### Mean nearest-neighbour distance, electron affinity, band gap and ionisation energy of films with (11-20) faces

For 6 films with (11-20) faces, the mean nearest-neighbour distance, electron affinity, band gap and ionisation energy were obtained from vdW-DF-C09 calculations carried out with SIESTA, and the results are collected in the following table.

| crystal | crystal structure | film | mean nearest-neighbour distance (Å) | electron affinity (eV) | band gap (eV) | ionisation energy (eV) |
|---|---|---|---|---|---|---|
| AlN(11-20) | wurtzite | 6.3 Å | 1.8388 | 3.20 | 2.74 | 5.942 |
| YTlS2(11-20) | R-3m | 4.0 Å | 2.7000 | 2.78 | 2.51 | 5.291 |
| Tl2BrCl(11-20) | R-3m | 6.8 Å | 3.1513 | 3.38 | 1.77 | 5.150 |
| Li5Ga5Te8Se2(11-20) | – | 11 Å, Se at the surface | 2.5369 | 4.40 | 0.71 | 5.114 |
| Li5Ga5Te8S2(11-20) | – | 11 Å, S at the surface | 2.4844 | 4.32 | 0.77 | 5.089 |
| LiGaTe2(11-20) | – | 11 Å, Te at the surface | 2.6046 | 4.43 | 0.64 | 5.064 |

As a rule, those crystals whose electron affinity is larger have a band gap that is smaller. An exception is AlN(11-20) compared with YTlS2(11-20). Its electron affinity is larger: 3.20 eV versus 2.78 eV. Its band gap is larger: 2.74 eV versus 2.51 eV. The 3 crystals that contain tellurium have a mean band gap of 0.71 eV, compared with 2.34 eV for the others.